Listed here are longitudinal speed of sound, transverse speed of sound, effective electron mass and estimated Vickers hardness for 8 crystals of space group Cm that contain arsenic. They were obtained from calculations with the unnamed code at the PBE level.

```
crystal	longitudinal speed of sound (km/s)	transverse speed of sound (km/s)	electron mass (mₑ)	estimated Vickers hardness (GPa)
Al6SbAs3P2	6.0	3.385	0.18	5.8
Al2Ga4As3P3	5.6	3.291	0.17	6.6
Al6Sb3AsP2	5.4	3.122	0.13	5.3
Al3GaSbAs2P	5.4	3.138	0.11	5.7
Al6Sb3As2P	5.3	3.017	0.11	5.1
Al5GaSb2As4	5.1	2.970	0.08	5.4
Al3Ga3Sb2As4	4.8	2.820	0.05	5.4
Ga4In2As3P3	4.9	2.822	0.04	5.7
```

The effective electron mass ranges from 0.04 mₑ for Ga4In2As3P3 to 0.18 mₑ for Al6SbAs3P2. A higher longitudinal speed of sound mostly goes with a larger effective electron mass in this set. A counterexample is Ga4In2As3P3 against Al3Ga3Sb2As4: its longitudinal speed of sound is higher (4.9 km/s against 4.8 km/s), but its effective electron mass of 0.04 mₑ is smaller than the 0.05 mₑ of Al3Ga3Sb2As4. A mean effective electron mass of 0.09 mₑ is found for the 5 crystals that contain gallium, and one of 0.14 mₑ for the rest.